## Crystals of space group I4/mcm that contain gallium and their density, volume per atom and formation energy

We used VASP 6.6.1 with r2SCAN to calculate the density, volume per atom and formation energy of 11 crystals of space group I4/mcm that contain gallium. The table shows the values. Mean atomic masses are taken from the formulas, not from the calculations.

```
crystal  density (g/cm³)  volume per atom (Å³)  mean atomic mass (u)  formation energy (eV/atom)
GaCuTe2              6.5                24.813                    97                      0.1287
GaAgTe2              6.7                26.734                   108                     -0.1213
GaHgTe2              7.4                29.308                   131                     -0.1525
AlGaTe2              5.0                28.963                    88                     -0.3400
GaInTe2              5.9                30.903                   110                     -0.3591
GaTlTe2              6.9                31.758                   132                     -0.4569
Hf2Ga               12.1                19.480                   142                     -0.4688
GaSe                 5.2                23.780                    74                     -0.4694
GaPt3               18.1                15.005                   164                     -0.4788
Zr2Ga                6.9                20.353                    84                     -0.5393
GaS                  4.0                21.169                    51                     -0.5427
```

Of all entries, GaPt3 has the highest density (18.1 g/cm³). GaS has the lowest (4.0 g/cm³). In general, a higher density goes with a higher mean atomic mass, with some exceptions. An exception is Zr2Ga. Its density is higher than that of GaInTe2 (6.9 g/cm³ against 5.9 g/cm³), but its mean atomic mass is lower: 84 u against 110 u. The atoms of GaInTe2 are heavier than those of Zr2Ga, yet GaInTe2 is less dense. The reason is the space they occupy. The volume per atom is 30.903 Å³ for GaInTe2 and 20.353 Å³ for Zr2Ga.